**A table of single layers with their minimum direct gap and mean nearest-neighbour distance**

The values in the table were not taken from experiment but calculated with MS2 in VASP: they gave the minimum direct gap and mean nearest-neighbour distance of 12 single layers.

| crystal | minimum direct gap (eV) | mean nearest-neighbour distance (Å) |
|---|---|---|
| GaN | 2.650 | 1.83 |
| TiS2 | 0.761 | 2.42 |
| GaInS2 | 2.550 | 2.43 |
| GaInSeS | 1.719 | 2.50 |
| WSe2 | 1.676 | 2.53 |
| GaInSe2 | 2.021 | 2.56 |
| SnS2 | 2.298 | 2.56 |
| ZrS2 | 2.022 | 2.57 |
| GaInTe2 | 1.663 | 2.67 |
| ScBi2SbTe6 | 1.346 | 2.95 |
| InBi2SbTe6 | 0.946 | 2.98 |
| PbBr2 | 3.456 | 3.03 |

Sorting the crystals by mean nearest-neighbour distance left their minimum direct gap values in no recognisable order. At one end of the range stood PbBr2, with a minimum direct gap of 3.456 eV, the largest minimum direct gap in the table. At the other end stood TiS2, with 0.761 eV. For TiS2 and GaInS2, the mean nearest-neighbour distance hardly differed (2.42 Å against 2.43 Å), yet the minimum direct gap was 0.761 eV for the first and 2.550 eV for the second.